Calculations with PBE, performed in Quantum ESPRESSO 7.5, provide the mean nearest-neighbour distances of the 14 crystals of three elements shown below. Values of the mean atomic mass come from the chemical formula alone and are not outputs of the calculations.

```
crystal             mean nearest-neighbour distance (Å)  mean atomic mass (u)
HfSi2C3 (P3m1)                                     1.83                    45
Si7GeC6 (Imm2)                                     1.93                    24
TaV3O8 (Cmmm)                                      1.95                    38
TaCrC2 (P-6m2)                                     2.06                    64
LiFe6P4 (P-6m2)                                    2.28                    42
Nb3AlC2 (P6_3/mmc)                                 2.31                    55
Co4GePb (P-6m2)                                    2.42                    86
Ni6SiGe (P4/mmm)                                   2.48                    57
HfMo2Si2 (I4/mmm)                                  2.51                    85
TiNi2Au (Heusler)                                  2.61                    91
Ti2TaRu3 (P4/mmm)                                  2.68                    97
Cd2AsBr (R-3m)                                     2.88                    95
NiHgPb4 (I422)                                     3.03                   181
Hf6BiSb (P-6m2)                                    3.09                   175
```

A higher mean atomic mass tends to go with a larger mean nearest-neighbour distance, although the relation is not strict. Compared with TaV3O8, HfSi2C3 has a higher mean atomic mass (45 u versus 38 u) but a smaller mean nearest-neighbour distance (1.83 Å versus 1.95 Å), contrary to the general pattern. A further exception is TaCrC2, whose mean atomic mass of 64 u is higher than the 55 u of Nb3AlC2, yet whose mean nearest-neighbour distance of 2.06 Å is smaller than that of Nb3AlC2 (2.31 Å). The largest mean nearest-neighbour distance belongs to Hf6BiSb (3.09 Å), the smallest to HfSi2C3 (1.83 Å).